### Computed minimum direct gap, density and volume per atom for crystals that contain hafnium

The table below collects the minimum direct gap, density and volume per atom for 8 crystals that contain hafnium, computed with PBEsol in GPAW 26.7.0. Keep in mind that the mean atomic mass is not an output of the calculations, because the formula fixes it.

```
crystal    structure  mean atomic mass (u)  minimum direct gap (eV)  density (g/cm³)  volume per atom (Å³)
HfTi2SnO8         P2                  43.4                     3.17            5.691                  12.7
BaHfAl2O6      I-42m                  46.6                     3.34            7.209                  10.7
ZrHf2TiO8       C222                  52.0                     3.02            6.459                  13.4
Hf2SiSnO8        P-1                  52.6                     2.97            7.821                  11.2
Hf3GeO8         Pmm2                  61.3                     2.01            9.421                  10.8
Hf3SnS8        I-42m                  75.9                     1.16            6.265                  20.1
ZrHfPb2O6     P4/mmm                  78.0                     2.33            9.201                  14.1
HfSnPb2O6     P4/mmm                  80.8                     2.41            9.755                  13.7
```

Broadly, crystals with a larger minimum direct gap have a lower mean atomic mass, though not every pair follows this. Not every pair fits. With 2.41 eV, HfSnPb2O6 has a larger minimum direct gap than Hf3GeO8 (2.01 eV), and still its mean atomic mass of 80.8 u is higher than that of Hf3GeO8, 61.3 u.